Summary of electron–phonon coupling constant, electron mean free path at 300 K and formation energy for crystals that contain aluminium

Listed below are 8 crystals that contain aluminium together with their electron–phonon coupling constant, electron mean free path at 300 K and formation energy. Each value comes from a calculation with PBEsol in the unnamed plane-wave code.

```
crystal,structure,electron–phonon coupling λ,electron mean free path at 300 K (nm),formation energy (eV/atom)
BaAlGa,P-6m2,0.64,3.03,-0.352
Hf2Al3Ir,R-3m,0.37,5.95,-0.698
Hf2AlCu,P4/mmm,0.48,5.17,-0.249
TaAlCoPt,P4mm,0.22,10.32,-0.641
Al3Ru2,I4/mmm,0.16,21.41,-0.677
Zr4AlSiN2,P-6m2,0.48,5.30,-1.252
Al5Rh,I4/mcm,0.36,6.63,-0.435
Zr2AlSb3,P-4m2,0.32,8.66,-0.636
```

The electron–phonon coupling constant ranges from 0.16 for Al3Ru2 to 0.64 for BaAlGa. The electron mean free path at 300 K and the electron–phonon coupling constant mostly move in opposite directions. A crystal with a longer electron mean free path at 300 K usually has a smaller electron–phonon coupling constant.